The density of states near the Fermi level and work function of 19 films that contain silicon are given below. These values come from calculations with PBEsol in GPAW 26.7.0.

| crystal | crystal structure | film | DOS within 0.2 eV of the Fermi level (states/eV per atom) | work function (eV) |
|---|---|---|---|---|
| TiSi(100) | Pnma | 9.7 Å | 0.563 | 3.008 |
| BaCa2Si6(11-20) | – | 12 Å, Ba at the surface | 0.256 | 3.038 |
| NaAlSi(100) | P4/nmm | 12.3 Å | 0.090 | 3.405 |
| YAlSi(100) | Cmcm | 8.0 Å | 0.477 | 3.584 |
| Pt4Si2GePb(100) | – | 10 Å, Pb at the surface | 0.277 | 3.948 |
| Ti2SiGe(100) | – | 7 Å, Ti at the surface | 0.711 | 3.983 |
| V2Ni3Si4(111) | – | 9 Å, V at the surface | 0.714 | 4.000 |
| Ta2NbSi6(001) | – | 13 Å, Ta at the surface | 0.653 | 4.229 |
| CeIr2Si2(100) | I4/mmm | 6.1 Å | 1.792 | 4.259 |
| Zr2Hf3Si10(001) | – | 9 Å, Zr at the surface | 0.349 | 4.315 |
| TaW3Si8(010) | Cmmm | 11.8 Å | 0.436 | 4.455 |
| WSiGe(010) | Cm | 9.2 Å | 0.572 | 4.468 |
| TiVSi4(010) | Amm2 | 5.2 Å | 0.739 | 4.575 |
| W5Si5Ge3Sn2(100) | – | 8 Å, Sn at the surface | 0.533 | 4.643 |
| Si2Sn(100) | – | 9 Å, Si at the surface | 0.623 | 4.653 |
| CoNiSiGe(100) | P2_1 | 4.5 Å | 0.615 | 4.681 |
| Ni3IrSi4(001) | – | 11 Å, Ir at the surface | 0.368 | 4.735 |
| NiPtSi2(010) | Pmc2_1 | 17.3 Å | 0.428 | 4.753 |
| SiC(010) | Cm | 7.4 Å | 0.363 | 4.986 |

- For CeIr2Si2(100) the density of states near the Fermi level is 1.792 states/eV per atom, the highest value in the table. For NaAlSi(100) it is 0.090 states/eV per atom, the lowest value.
- Plotting the density of states near the Fermi level against the work function would give a scattered picture. In this table the two show no clear connection.
- For Ta2NbSi6(001) and CeIr2Si2(100), the work function is almost the same, at 4.229 eV and 4.259 eV. The density of states near the Fermi level is clearly different. It is 0.653 states/eV per atom for Ta2NbSi6(001) and 1.792 states/eV per atom for CeIr2Si2(100).